## Table of volume per atom and density for crystals of space group P3m1

The volume per atom and density of 20 crystals of space group P3m1 follow. They were calculated with VASP, using r2SCAN+rVV10.

```
crystal,volume per atom (Å³),density (g/cm³)
Hf2TeS3,24.045,6.684
HgSiAsN,18.532,7.115
ZrTa3Al2C2,14.866,9.942
Zr2Ta,21.085,9.540
SnPb,32.043,8.445
InBPN,14.817,4.780
CdHgTeS,30.088,6.521
TaPt2Se4S2,21.322,8.230
WMoSeS3,18.731,6.722
HfSi3Ge2C2,14.917,6.011
Re2Te2SeS,21.829,9.365
AlIn2As3,26.269,5.072
Si3SnPbC3,15.081,6.141
W4Te3Se3S2,21.785,9.015
Hg2SeS,27.511,7.729
HfSnSe2S2,24.191,5.941
GaIn7GeSe7,28.384,5.481
Si4GeSnC4,13.233,4.413
GaIn7WSe7,27.538,6.068
SiSn,26.914,4.528
```

The largest volume per atom belongs to SnPb, at 32.043 Å³. The smallest volume per atom belongs to Si4GeSnC4, at 13.233 Å³. Sorting by volume per atom gives no clear order in the density. For any crystal, density equals mean atomic mass over volume per atom. In u and Å³, the conversion factor to g/cm³ is 1.6605. The mean volume per atom is 14.524 Å³ for the 4 crystals that contain carbon, and 24.068 Å³ for the rest. Same volume per atom, nearly: 14.866 Å³ for ZrTa3Al2C2, 14.817 Å³ for InBPN. The density, however, is 9.942 g/cm³ and 4.780 g/cm³.

Whether each crystal can be made remains open. Some appear only on paper.